Here you will find 11 films that contain oxygen with their electron affinity and minimum direct gap, each value calculated using vdW-DF as implemented in SIESTA 5.4.2. The geometries used here come from an earlier relaxation with PBEsol, not with the method that produced the tabulated values.

```
crystal          crystal structure    film  electron affinity (eV)  minimum direct gap (eV)
InGaZnO4(11-20)                R3m   6.6 Å                    4.72                      1.8
AlInO3(11-20)                  R3c  10.3 Å                    4.75                      1.9
Ta2O5(010)                    Pmmn  19.5 Å                    4.49                      2.0
AlGaO3(11-20)                  R3c   4.9 Å                    4.84                      2.1
ZnGeO3(11-20)                  R-3   7.5 Å                    5.06                      2.1
MgZn3O4(11-20)                P3m1   6.5 Å                    3.64                      2.2
MgAlGaO4(11-20)                R3m   7.9 Å                    3.27                      2.6
YVPb2O6(010)                  Amm2   9.3 Å                    3.59                      2.6
Sr2ZrTiO6(100)                I4/m  11.2 Å                    2.91                      3.1
SiGeO4(100)                   P2_1   4.4 Å                    4.26                      4.2
MgSiO3(100)                   C2/m  18.5 Å                    3.14                      4.8
```

The largest minimum direct gap in the table belongs to MgSiO3(100), at 4.8 eV. At the other end, InGaZnO4(11-20) has the smallest minimum direct gap, at 1.8 eV. Looking down the table, you will see that a smaller minimum direct gap mostly comes with a larger electron affinity, although not in every case.

The trend does not hold for ZnGeO3(11-20) compared with InGaZnO4(11-20). Although ZnGeO3(11-20) has the larger electron affinity, 5.06 eV against 4.72 eV, its minimum direct gap of 2.1 eV is larger than the 1.8 eV of InGaZnO4(11-20). The 3 crystals that contain zinc have a mean minimum direct gap of 2.0 eV. The others average 2.9 eV.